**The net spin moments per atom of crystals of three elements**

The following table lists 12 crystals of three elements together with their net spin moments per atom, values that were obtained from vdW-DF2 calculations carried out in SIESTA. Structural relaxation had been performed earlier with PBEsol, and the resulting crystal structures were used as they were. Unlike the other columns, the mean atomic mass is not calculated but simply follows from the formula of each crystal.

```
crystal	net moment per atom (μB)	mean atomic mass (u)
KVTe2 (R3m)	0.503	86
HfTi3Se8 (Cmmm)	0.106	79
CrCuSe2 (R3m)	0.751	68
AlFe2Sn (R-3m)	0.001	64
AlFe2Sn (Heusler)	0.001	64
Fe3Co4Ni5 (P4/mmm)	1.436	58
Mn2ZnS3 (Immm)	1.471	45
Mn2ZnS3 (C2/c)	1.497	45
VGaO3 (R-3)	0.400	34
KVO2 (C2/m)	0.000	31
VAlO3 (R-3)	0.400	25
Li2FeO3 (Cmc2_1)	0.000	20
```

For the crystals considered here, knowing the net spin moment per atom says little about the mean atomic mass, as no consistent relation between them can be seen. Taken as a group, the 3 crystals that contain aluminium show a mean net spin moment per atom of 0.134 μB, compared with 0.685 μB for the others.